For 8 crystals of four elements, the minimum direct gaps were calculated with PBE+D3, using PySCF. The results are gathered in the table below. Before these calculations, the structures had been relaxed with another method, PBE. We should keep in mind that the mean atomic mass is taken from the formula. It is not a calculated result.

```
crystal       structure  mean atomic mass (u)  minimum direct gap (eV)
Zn4Te2SeS            Pm                  78.5                    0.369
Cs2InAuBr6       Pmn2_1                 105.7                    0.608
Bi2Sb2Te3Se3         Cm                 128.1                    0.688
Cs2InAuCl6       Pmn2_1                  79.0                    0.928
Cs3KAg2Sb2           Pm                 112.1                    1.100
Cs2SnPbBr6       P4/mmm                 107.1                    1.190
LaCuTeO          P4/nmm                  86.5                    1.474
LaCuSeO          P4/nmm                  74.4                    1.493
```

No clear connection between the mean atomic mass and the minimum direct gap can be seen among the crystals listed. The minimum direct gap ranges from 0.369 eV for Zn4Te2SeS to 1.493 eV for LaCuSeO. Cs2InAuBr6 and Cs2SnPbBr6 have nearly the same mean atomic mass (105.7 u and 107.1 u), but clearly different minimum direct gaps: 0.608 eV and 1.190 eV.